## Calculated density, formation energy, maximum zone-centre phonon frequency without LO shift and volume per atom of crystals of three elements

For 7 crystals of three elements, the density, formation energy, maximum zone-centre phonon frequency without LO shift and volume per atom given below were calculated with PET-MAD-S 1.6 in UPET.

```
crystal             density (g/cm³)  formation energy (eV/atom)  max. phonon at Γ, no LO shift (cm⁻¹)  volume per atom (Å³)
TiTaAl2 (P3m1)                  7.0                       -0.10                                 386.6                16.804
Cu2AgSn (R-3m)                  9.3                        0.15                                 169.5                15.790
Ta2GaMo (Heusler)              13.5                       -0.06                                 202.7                16.255
Lu2Cl3F3 (P-6m2)                6.6                       -3.00                                 411.6                16.195
NbPtMo2 (P4_2/mmc)             12.4                       -0.23                                 303.1                16.084
WMo2N3 (P-3m1)                 11.6                       -0.45                                 602.8                 9.989
LiYF4 (R-3m)                    3.8                       -3.92                                 476.4                12.623
```

Among these crystals, the formation energy is highest for Cu2AgSn (0.15 eV/atom) and lowest for LiYF4 (-3.92 eV/atom). The maximum zone-centre phonon frequency without LO shift broadly decreases as the formation energy increases across the table. Compared with NbPtMo2, TiTaAl2 has a higher formation energy (-0.10 eV/atom against -0.23 eV/atom) but a higher maximum zone-centre phonon frequency without LO shift (386.6 cm⁻¹ against 303.1 cm⁻¹), contrary to the trend. Of the crystals listed, 3 contain molybdenum. Their formation energy averages -0.25 eV/atom, that of the others -1.72 eV/atom.